Computed density of states near the Fermi level and Fermi velocity of some crystals that contain nitrogen

The table below lists the density of states near the Fermi level and Fermi velocity of 15 crystals that contain nitrogen, as calculated with revTPSS in VASP. The geometries were not relaxed with the method used here but beforehand with r2SCAN. The column for mean atomic mass is included for comparison. It is fixed by the formula rather than obtained from the calculations.

| crystal | mean atomic mass (u) | DOS within 0.2 eV of the Fermi level (states/eV per atom) | mean Fermi velocity (×10⁵ m/s) |
|---|---|---|---|
| MoN (rock salt) | 55.0 | 0.842 | 5.96 |
| Ta2CN (P3m1) | 97.0 | 0.593 | 3.62 |
| MoN (WC type) | 55.0 | 0.546 | 6.31 |
| NbN (rock salt) | 53.5 | 0.434 | 8.89 |
| TiMoCN (R3m) | 42.5 | 0.390 | 5.26 |
| NbN (Cm) | 53.5 | 0.358 | 2.76 |
| AlGaBiN (Pmm2) | 79.9 | 0.346 | 7.46 |
| ZrHfN2 (R-3m) | 74.4 | 0.313 | 8.33 |
| ZrTiCN (R3m) | 41.3 | 0.304 | 6.65 |
| HfTiCN (R3m) | 63.1 | 0.301 | 6.66 |
| AlGaSbN (Pmm2) | 58.1 | 0.298 | 7.80 |
| NbN (wurtzite) | 53.5 | 0.281 | 3.19 |
| HfMoN2 (P-3m1) | 75.6 | 0.280 | 3.91 |
| Hf2CN (R-3m) | 95.7 | 0.221 | 9.11 |
| NbN (NiAs type) | 53.5 | 0.192 | 4.52 |

No crystal in the table exceeds MoN (rock salt) in density of states near the Fermi level, which reaches 0.842 states/eV per atom there, and none falls below NbN (NiAs type), at 0.192 states/eV per atom. Ordering the crystals by Fermi velocity does not bring any evident order to their density of states near the Fermi level. Dividing the table into the 4 crystals that contain molybdenum and those that do not gives mean density of states near the Fermi level values of 0.514 states/eV per atom and 0.331 states/eV per atom respectively.